**Films that contain zirconium: mean nearest-neighbour distance and surface energy**

Calculated mean nearest-neighbour distance and surface energy of 13 films that contain zirconium. Method PBEsol, program VASP 6.6.1.

| crystal | crystal structure | film | mean nearest-neighbour distance (Å) | surface energy (J/m²) |
|---|---|---|---|---|
| ZrTiO4(001) | C2/m | 13.0 Å | 1.90 | 0.57 |
| ZrO2(100) | Pca2_1 | 7.9 Å | 2.02 | 1.36 |
| ZrTi4N5(001) | I4/m | 6.5 Å | 2.05 | 1.43 |
| ZrMo2N3(010) | Cmc2_1 | 7.5 Å | 2.12 | 1.97 |
| ZrHfN2(010) | Pmmn | 4.5 Å | 2.18 | 1.67 |
| ZrTiSi4(110) | C2/m | 7.0 Å | 2.47 | 2.09 |
| Zr2Ni(101) | I4/mcm | 4.0 Å | 2.49 | 1.91 |
| ZrSi(010) | Pnma | 9.4 Å | 2.55 | 2.04 |
| BaZrS3(001) | Pnma | 6.9 Å | 2.55 | 0.54 |
| Ba2ZrS4(100) | I4/mmm | 12.3 Å | 2.66 | 0.49 |
| ZrSiSe(001) | P4/nmm | 16.7 Å | 2.69 | 0.29 |
| ZrTi(100) | Pmmn | 7.6 Å | 2.84 | 1.83 |
| ZrCd2(110) | I4/mmm | 11.0 Å | 3.00 | 1.31 |

The highest surface energy belongs to ZrTiSi4(110) at 2.09 J/m², the lowest surface energy to ZrSiSe(001) at 0.29 J/m². In this table, mean nearest-neighbour distance does not follow surface energy in any clear way.